The mean nearest-neighbour distance and minimum direct gap of crystals that contain tellurium

This table collects calculated values of mean nearest-neighbour distance and minimum direct gap for 7 crystals that contain tellurium. The calculations used PBEsol as implemented in the unnamed code.

```
crystal	structure	mean nearest-neighbour distance (Å)	minimum direct gap (eV)
Pb4TeS3	R-3m	2.990	0.33
ZnCd4Te4Se	R3m	2.702	0.39
MgZnTe2	I-42d	2.673	1.77
Zn2Pb2TeSe2S	P3m1	2.574	1.20
ZnTeH4N2	P2_1	1.361	2.24
MgCd4Te4Se	R3m	2.749	0.55
ZnPb3Te2Se2	R3m	2.954	0.57
```

The minimum direct gap and the mean nearest-neighbour distance broadly run in opposite directions. The tendency does not hold for ZnPb3Te2Se2 and ZnCd4Te4Se. Although the minimum direct gap is larger for ZnPb3Te2Se2, at 0.57 eV compared with 0.39 eV, its mean nearest-neighbour distance of 2.954 Å is larger than the 2.702 Å of ZnCd4Te4Se. At 2.990 Å, the mean nearest-neighbour distance of Pb4TeS3 is the largest in the table. At the other end stands ZnTeH4N2, with 1.361 Å. Such calculations cannot establish that all of these crystals can be made. Some of them have only been described on paper.